I ran PET-OMAD-S calculations in UPET 0.3.1 for 13 crystals of space group P-6m2, and the table collects their volume per atom and formation energy.

```
crystal     volume per atom (Å³)  formation energy (eV/atom)
KSr2AsI2                    36.7                       −1.44
Ba2TlPCl2                   33.7                       −1.35
In2Bi3Sb                    30.6                        0.10
Na3Li3Sb2                   24.4                       −0.48
ZrHf5                       21.6                        0.01
PdPtSnBi                    21.1                       −0.41
TiMoGe2                     15.7                       −0.31
ZrHf2MoN4                   11.4                       −1.28
TaNb2C3                     11.3                       −0.26
TaNb4N5                     10.7                       −1.35
TiNb2N3                     10.3                       −1.46
HfNb2Mo3N6                  10.2                       −0.93
TiW3N4                       9.9                       −0.76
```

Of all entries, KSr2AsI2 has the largest volume per atom, at 36.7 Å³, and TiW3N4 has the smallest, at 9.9 Å³. In this set, formation energy and volume per atom do not seem to be related in any clear way.

I would not tell KSr2AsI2 and TiNb2N3 apart by formation energy (−1.44 eV/atom and −1.46 eV/atom), but their volume per atom values, 36.7 Å³ and 10.3 Å³, differ clearly. For the crystals that contain nitrogen, 5 in all, the volume per atom averages 10.5 Å³. For the remaining ones it averages 24.4 Å³.